Distance to the site's neighbours, change in volume per atom and substitution energy across point defects in crystals that contain iodine

For 13 point defects in crystals that contain iodine, the distance to the site's neighbours, change in volume per atom and substitution energy were calculated with PET-OMat-S. The calculations were run in UPET 0.3.1, and the results are collected in the table below.

```
crystal	crystal structure	defect	mean distance to neighbours (Å)	change in volume (%)	substitution energy (eV)
Cs2IBr	I4/mmm	Se-doped, −0.8% biaxial strain in the (001) plane, cell of 32 atoms	3.796	0.220	2.502
CsRb3ICl3	Pm-3m	Te-doped, cell of 32 atoms	3.456	0.500	2.179
NaI	I4/mmm	Hg-doped, −1.2% biaxial strain in the (001) plane, cell of 32 atoms	3.349	0.977	2.729
K3I2Cl	P-3m1	S-doped, cell of 24 atoms	3.291	-1.812	2.212
Cs3La3Si2I4	Cc	Ba-doped, cell of 24 atoms	3.289	3.354	-0.145
ScSnSe2I	I-4m2	In-doped, cell of 25 atoms	3.126	-0.014	-0.054
Cs2ZrI6	Fm-3m	Sb-doped, cell of 36 atoms	3.025	1.121	3.450
GaCuI4	I-4	Sn-doped, cell of 30 atoms	2.942	3.653	0.903
ZnAg2I4	Pmn2_1	Hg-doped, cell of 28 atoms	2.864	1.461	0.904
Cs2SnI4Br2	I4/mmm	Te-doped, cell of 36 atoms	2.857	0.068	2.194
Cs2PtI6	Fm-3m	Al-doped, cell of 36 atoms	2.803	-0.088	-1.300
Pd8PI	P-4	Te-doped, cell of 40 atoms	2.586	1.956	1.496
GdBi2IO4	P4/mmm	Cd-doped, cell of 32 atoms	2.470	0.165	6.877
```

The change in volume per atom does not follow the substitution energy in any evident way. The change in volume per atom ranges from -1.812 % for S-doped K3I2Cl to 3.653 % for Sn-doped GaCuI4. The substitution energy hardly separates Sn-doped GaCuI4 (0.903 eV) from Hg-doped ZnAg2I4 (0.904 eV). The change in volume per atom does, with 3.653 % against 1.461 %.

All defects are taken as neutral. The energies are given for atoms exchanged with the pure elements.